**Band gap and effective electron mass, calculated for crystals of three elements**

Calculated with PBE+rVV10L in VASP, the band gap and effective electron mass of 8 crystals of three elements are listed here. Structures come from an earlier relaxation with rVV10.

| crystal | band gap (eV) | electron mass (mₑ) |
|---|---|---|
| PtSn3S8 (P-3m1) | 0.6 | 0.6 |
| CdSnO2 (P4mm) | 0.7 | 0.4 |
| GeSnO2 (P4mm) | 0.9 | 0.3 |
| GeSnS2 (Pmc2_1) | 1.0 | 0.3 |
| SnPbO2 (Cmc2_1) | 1.4 | 0.3 |
| ZnSnO2 (P4mm) | 1.4 | 0.3 |
| WMo3O12 (Pm) | 1.4 | 0.9 |
| PbSeO3 (P2_1/m) | 2.7 | 0.5 |

No clear link between band gap and effective electron mass appears here.